Crystals that contain manganese, calculated longitudinal speed of sound and Young's modulus

For 13 crystals that contain manganese, the longitudinal speed of sound and Young's modulus below were calculated with SevenNet-0 using SevenNet.

| crystal | structure | longitudinal speed of sound (km/s) | Young's modulus (GPa) |
|---|---|---|---|
| MnFeNi | Cm | 7.04 | 289.25 |
| Ca2TiMnO6 | Fm-3m | 7.92 | 206.87 |
| MnFeCo2Ni4 | Pmm2 | 5.27 | 151.13 |
| Mn2Mo | P6_3/mmc | 5.59 | 124.36 |
| Zr2NbMn8Al | P3m1 | 5.26 | 82.40 |
| ScTaMnCo | P4mm | 4.75 | 82.39 |
| MnCu3 | Cmmm | 3.75 | 80.35 |
| CsMnH3 | cubic perovskite | 4.25 | 75.37 |
| MnZnCo2F8 | Pm | 5.26 | 70.37 |
| HfVMnOs | F-43m | 3.89 | 63.99 |
| MnBiS2Cl | C2/m | 3.27 | 42.44 |
| MnSn3Te4 | Pm-3m | 2.79 | 37.76 |
| KMnS2 | C2/c | 2.23 | 8.37 |

Young's modulus and longitudinal speed of sound tend to rise together: a higher Young's modulus mostly means a higher longitudinal speed of sound. Against this, MnCu3 has a higher Young's modulus than MnZnCo2F8 (80.35 GPa against 70.37 GPa) but a lower longitudinal speed of sound (3.75 km/s against 5.26 km/s).